Computed volume per atom and formation energy across crystals that contain gallium

We calculated the volume per atom and formation energy for 12 crystals that contain gallium using PET-MAD-S 1.6 in UPET, and the results are gathered in the table.

| crystal | volume per atom (Å³) | formation energy (eV/atom) |
|---|---|---|
| LiGaTe2 (P4/mmm) | 25.15 | -0.29 |
| Ga2TeS2 (I4_1md) | 25.87 | -0.73 |
| AlGa2As2P (Imm2) | 22.00 | -0.53 |
| GaIn5N6 (P31m) | 14.77 | -0.20 |
| Ga2SbP (Ima2) | 24.39 | -0.30 |
| GaBN2 (P3m1) | 8.59 | -0.59 |
| LaGa6 (Pm-3m) | 28.18 | 0.23 |
| Nb3Ga (Cu3Au type) | 17.08 | -0.23 |
| Ga2TeSe (P4/mbm) | 26.56 | -0.36 |
| Al2GaCl9 (P-3m1) | 25.57 | -1.30 |
| Ga3In2As5 (R3m) | 25.08 | -0.39 |
| ZrGa2Cu (P4/nmm) | 16.66 | -0.38 |

There is no clear trend linking the formation energy to the volume per atom in this set. The highest formation energy in the table belongs to LaGa6, at 0.23 eV/atom. At the other end, Al2GaCl9 has the lowest formation energy, at -1.30 eV/atom.